For 15 crystals that contain nitrogen, the band gaps were calculated with PBE+D3 in SIESTA 5.4.2. The values are given below. Geometries: relaxed earlier with PBE. The column of mean atomic mass was obtained from the formula alone.

| crystal | structure | mean atomic mass (u) | band gap (eV) |
|---|---|---|---|
| Si3N4 | Fd-3m | 20.0 | 3.29 |
| Si3N4 | P6_3/m | 20.0 | 4.09 |
| AlN | wurtzite | 20.5 | 4.17 |
| ZnAl6SiN8 | Pm | 23.0 | 3.55 |
| Si3Ge3N8 | Cc | 29.6 | 3.14 |
| Si4GeSnN8 | Pm | 29.7 | 2.83 |
| Mg2SiSnN4 | I-4 | 31.4 | 2.13 |
| Al5GaIn2N8 | P3m1 | 34.1 | 1.03 |
| AlCuNCl | P3m1 | 35.0 | 2.03 |
| NaGeN | P6_3mc | 36.5 | 1.46 |
| Al3GaIn2N6 | Cm | 38.7 | 1.54 |
| Ge3N4 | Fd-3m | 39.1 | 1.85 |
| GaN | wurtzite | 41.9 | 1.76 |
| AlGa2In2N5 | C222_1 | 46.6 | 0.78 |
| Ba6In5N | R-3c | 117.7 | 0.00 |

The largest band gap in the table is found for AlN (4.17 eV), the smallest for Ba6In5N (0.00 eV). A larger band gap tends to go with a lower mean atomic mass, though not in every case. An exception is Ge3N4: its band gap is larger than that of Al5GaIn2N8 (1.85 eV against 1.03 eV), yet its mean atomic mass is higher (39.1 u against 34.1 u). Split by whether they contain indium, the crystals give mean band gaps of 0.84 eV (4 crystals) and 2.75 eV (the rest).